Calculated change in volume per atom and distance to the site's neighbours of point defects in crystals that contain carbon

We calculate the change in volume per atom and distance to the site's neighbours of 18 point defects in crystals that contain carbon. We use PET-MAD-S 1.6 and run the calculations in UPET. The table below shows the results.

| crystal | crystal structure | defect | change in volume (%) | mean distance to neighbours (Å) |
|---|---|---|---|---|
| Ti6CN5 | P2/m | 20% P | 8.904 | 2.35 |
| Ta2NbC3 | P-3m1 | W-doped, cell of 24 atoms | −0.773 | 2.22 |
| NbSi5Ge3C3 | P3m1 | 16.7% N | 0.878 | 2.00 |
| AlMo3C2 | P6_3/mmc | 25% Pb | 2.746 | 3.07 |
| WSi4C5 | R3m | 6.67% P | 2.861 | 2.27 |
| Ti2CN | I4_1/amd | 12.5% B | 0.564 | 2.16 |
| Ge7C | P3m1 | 3.57% Ga | −0.076 | 2.38 |
| NbMoC2 | P-3m1 | 25% Ta | −0.045 | 2.26 |
| HfWC | P3m1 | B-doped, cell of 27 atoms | 0.571 | 2.23 |
| Ge2Sn2C | Cm | 8.33% In | −0.048 | 2.29 |
| TaNb2CN2 | P3m1 | W-doped, cell of 24 atoms | −0.638 | 2.18 |
| WSiC2 | R3m | 14.3% Ga | 1.770 | 2.01 |
| CrMo3C2N2 | P-3m1 | S-doped, cell of 32 atoms | 3.047 | 2.33 |
| Si3Ge5C4 | Pm | 20% Ga | 0.257 | 2.03 |
| Ti4AlInC2 | P-6m2 | B-doped, cell of 32 atoms | 0.812 | 2.16 |
| Hf4TiC2N3 | R3m | Ta-doped, cell of 30 atoms | −0.918 | 2.27 |
| NbW2C2N | P3m1 | P-doped, cell of 24 atoms | 3.755 | 2.34 |
| Si4SnC5 | Cm | P-doped, cell of 30 atoms | 3.403 | 2.24 |

We find no clear link between the distance to the site's neighbours and the change in volume per atom in these crystals.